This table collects 15 crystals that contain silicon. Their density and volume per atom were calculated with the unnamed plane-wave code at the r2SCAN level. The mean atomic mass is not a calculated result. It follows directly from the formula.

| crystal | density (g/cm³) | volume per atom (Å³) | mean atomic mass (u) |
|---|---|---|---|
| Pt3Si2 (P-3m1) | 13.30 | 16.02 | 128 |
| SiGe3Sn2 (Cm) | 5.14 | 26.04 | 81 |
| SrAuSi3 (I4mm) | 6.32 | 19.39 | 74 |
| Cu2SiSe3 (Cc) | 5.25 | 20.67 | 65 |
| Cu7Si (Fm-3m) | 8.53 | 11.51 | 59 |
| LaAlSi2 (P-3m1) | 4.24 | 21.73 | 56 |
| HfTiV2Si8 (Cm) | 5.45 | 14.05 | 46 |
| Fe2Si3Ge (I4mm) | 5.88 | 12.64 | 45 |
| Si7Ge3 (R3m) | 3.30 | 20.84 | 41 |
| TiAlSi (Amm2) | 3.81 | 14.96 | 34 |
| Zr2SiGeO8 (Cmmm) | 5.32 | 10.69 | 34 |
| Zn2SiO4 (Pbam) | 5.81 | 9.09 | 32 |
| HfSi7C8 (Pm) | 4.45 | 11.00 | 29 |
| Si3Ge2C7 (Cm) | 3.83 | 11.33 | 26 |
| MoSi7C8 (R3m) | 3.79 | 10.65 | 24 |

At the upper end of the volume per atom range is SiGe3Sn2, with 26.04 Å³. At the lower end is Zn2SiO4, with 9.09 Å³. Crystals with a higher mean atomic mass tend to have a larger volume per atom as well, though not in every case. An example that goes the other way: the mean atomic mass of Pt3Si2 (128 u) is higher than that of LaAlSi2 (56 u), and still Pt3Si2 has a smaller volume per atom, 16.02 Å³ compared with 21.73 Å³. Of the crystals in the table, 3 contain carbon. Their mean volume per atom is 10.99 Å³, while the rest average 16.47 Å³.